# Calculated values for films that contain selenium, minimum direct gap, electron affinity and ionisation energy

This memo covers 9 films that contain selenium. Their minimum direct gap, electron affinity and ionisation energy come from PBE+D3 calculations run in CP2K and are given in the table that follows. Before these calculations, all structures had been relaxed with PBEsol.

| crystal | crystal structure | film | minimum direct gap (eV) | electron affinity (eV) | ionisation energy (eV) |
|---|---|---|---|---|---|
| Zn2Cd2TeSe3(010) | Cm | 6.3 Å | 1.9 | 3.7 | 5.6 |
| CdHgTeSe(11-20) | R3m | 6.7 Å | 1.1 | 4.0 | 5.1 |
| MgZnSe2(11-20) | – | 8 Å, Se at the surface | 2.3 | 3.7 | 6.0 |
| LaBiSe2O(100) | P4/nmm | 4.1 Å | 1.0 | 4.3 | 5.3 |
| InCuSe2(110) | I-42d | 8.2 Å | 0.7 | 4.3 | 5.0 |
| Zn2SeS(11-20) | P3m1 | 7.8 Å | 2.5 | 3.5 | 6.0 |
| Hg2SeS(11-20) | P3m1 | 8.5 Å | 1.0 | 4.6 | 5.6 |
| Li2Ga2Se3S(010) | Cm | 7.9 Å | 1.4 | 4.3 | 5.6 |
| Cd2TeSe(11-20) | R3m | 6.7 Å | 1.5 | 3.9 | 5.4 |

The electron affinity spans a range from 3.5 eV for Zn2SeS(11-20) up to 4.6 eV for Hg2SeS(11-20). In most rows, a larger minimum direct gap is paired with a smaller electron affinity. Treat this as a tendency, not a rule. When Hg2SeS(11-20) and InCuSe2(110) are compared, the tendency is reversed: Hg2SeS(11-20) has the larger minimum direct gap, 1.0 eV against 0.7 eV, yet its electron affinity is larger, 4.6 eV against 4.3 eV. Splitting the table by whether the crystals contain zinc gives a mean electron affinity of 3.6 eV for those 3 crystals and 4.2 eV for the rest.